**Table of density of states near the Fermi level, change in volume per atom and distance to the site's neighbours for point defects in crystals that contain boron**

For 10 point defects in crystals that contain boron, the table gives the density of states near the Fermi level, change in volume per atom and distance to the site's neighbours, all calculated in VASP at the r2SCAN level.

```
crystal	crystal structure	defect	DOS within 0.4 eV of the Fermi level (states/eV per atom)	change in volume (%)	mean distance to neighbours (Å)
LuOs3B2	P6/mmm	Al-doped, cell of 36 atoms	0.564	2.43	2.4431
MoB2	P6/mmm	12.5% Nb	0.461	0.67	2.4217
Al3B5As8	Cm	10% Si	0.109	2.61	2.3265
CrB	Cmcm	Cu-doped, cell of 24 atoms	0.607	0.55	2.2004
Ru7B3	P6_3mc	8.33% C	0.816	-0.05	2.1145
KB6	Pm-3m	Se-doped, cell of 28 atoms	0.108	4.93	2.0675
YNi4B	P6/mmm	16.7% C	0.558	-0.27	1.9759
B3AsN2	P3m1	S-doped, cell of 24 atoms	0.107	-1.32	1.9757
FeB4	Pnnm	6.25% C	0.310	-0.51	1.8924
YB2	P6/mmm	12.5% C	0.258	-3.35	1.8452
```

There is a general tendency here: the distance to the site's neighbours is mostly larger where the change in volume per atom is larger. Se-doped KB6 and MoB2 with 12.5% Nb go against the trend. With 4.93 % against 0.67 %, Se-doped KB6 has the larger change in volume per atom, yet its distance to the site's neighbours of 2.0675 Å is smaller than the 2.4217 Å of MoB2 with 12.5% Nb.